### Computed effective electron mass and band gap across crystals that contain fluorine

The table lists the effective electron mass and band gap of 13 crystals that contain fluorine, calculated with LDA in GPAW. Before these calculations, all structures had been relaxed with r2SCAN. Compared with measurement, LDA usually gives smaller band gaps.

| crystal | electron mass (mₑ) | band gap (eV) |
|---|---|---|
| NaTl2RhF6 (Fm-3m) | 0.832 | 1.5 |
| Rb2NaRhF6 (Fm-3m) | 1.806 | 1.8 |
| PbClF (P4/nmm) | 0.421 | 3.2 |
| Na3InF6 (Fm-3m) | 0.555 | 4.7 |
| CsHF2 (I4/mcm) | 0.483 | 6.3 |
| GaInF6 (R-3) | 0.488 | 4.4 |
| RbNaF2 (P4/mmm) | 0.528 | 4.5 |
| K2NaRhF6 (Fm-3m) | 1.772 | 1.8 |
| Ga4As3F3 (Cm) | 0.064 | 0.6 |
| CsNa2ScF6 (I4/m) | 0.576 | 4.8 |
| CsScTl2F6 (I4/m) | 0.527 | 3.9 |
| CsPbF3 (R3c) | 0.935 | 3.4 |
| K3InF6 (Fm-3m) | 0.566 | 5.0 |

No clear tendency links the band gap of these crystals to their effective electron mass.